## Crystals with the spinel structure that contain oxygen, calculated maximum atomic spin moment and band gap

For 6 crystals with the spinel structure that contain oxygen, the maximum atomic spin moment and band gap below were calculated with PBEsol using GPAW 26.7.0. Geometries come from a prior relaxation with PBE.

```json
[
  {"crystal": "LiV2O4", "max. spin moment of an atom (μB)": 1.23, "band gap (eV)": 0.00},
  {"crystal": "Al2CoO4", "max. spin moment of an atom (μB)": 2.44, "band gap (eV)": 0.84},
  {"crystal": "Fe2CoO4", "max. spin moment of an atom (μB)": 2.18, "band gap (eV)": 0.00},
  {"crystal": "Ga2CoO4", "max. spin moment of an atom (μB)": 2.44, "band gap (eV)": 0.45},
  {"crystal": "MnFe2O4", "max. spin moment of an atom (μB)": 3.63, "band gap (eV)": 0.00},
  {"crystal": "Cr2CoO4", "max. spin moment of an atom (μB)": 2.67, "band gap (eV)": 0.18}
]
```

No clear link between band gap and maximum atomic spin moment appears here. The maximum atomic spin moment ranges from 1.23 μB for LiV2O4 to 3.63 μB for MnFe2O4.